# Table of formation energy and mean nearest-neighbour distance: crystals of space group Cmmm

For this sheet I ran MACE-MPA-0 calculations in MACE 0.3.16 on 16 crystals of space group Cmmm. The table gives the resulting formation energy and mean nearest-neighbour distance.

| crystal | formation energy (eV/atom) | mean nearest-neighbour distance (Å) |
|---|---|---|
| Ba3Cu | 0.067 | 3.22 |
| Ge3SnTe4 | −0.145 | 3.02 |
| AgW3 | 0.326 | 2.73 |
| TiAl2 | −0.430 | 2.72 |
| TaSi | −0.232 | 2.59 |
| Co3Ir | 0.046 | 2.57 |
| ZrTi3Se8 | −1.014 | 2.52 |
| VMoSe4 | −0.398 | 2.48 |
| Fe4Co3Ni | −0.022 | 2.47 |
| TiTaS4 | −1.050 | 2.40 |
| CoPt3Si8 | −0.428 | 2.40 |
| VSnS4 | −0.417 | 2.39 |
| Ba4SrZr5O15 | −3.374 | 2.29 |
| NbSeO | −1.534 | 2.23 |
| Hf3NbO8 | −3.369 | 2.18 |
| Sb2O5 | −1.357 | 1.96 |

The mean nearest-neighbour distance is largest for Ba3Cu, with 3.22 Å, and smallest for Sb2O5, with 1.96 Å. In most cases, the crystal with the larger mean nearest-neighbour distance also has the higher formation energy. I note an exception in TiAl2 and Fe4Co3Ni: TiAl2 has the larger mean nearest-neighbour distance (2.72 Å, against 2.47 Å for Fe4Co3Ni), while its formation energy of −0.430 eV/atom is lower than the −0.022 eV/atom of Fe4Co3Ni.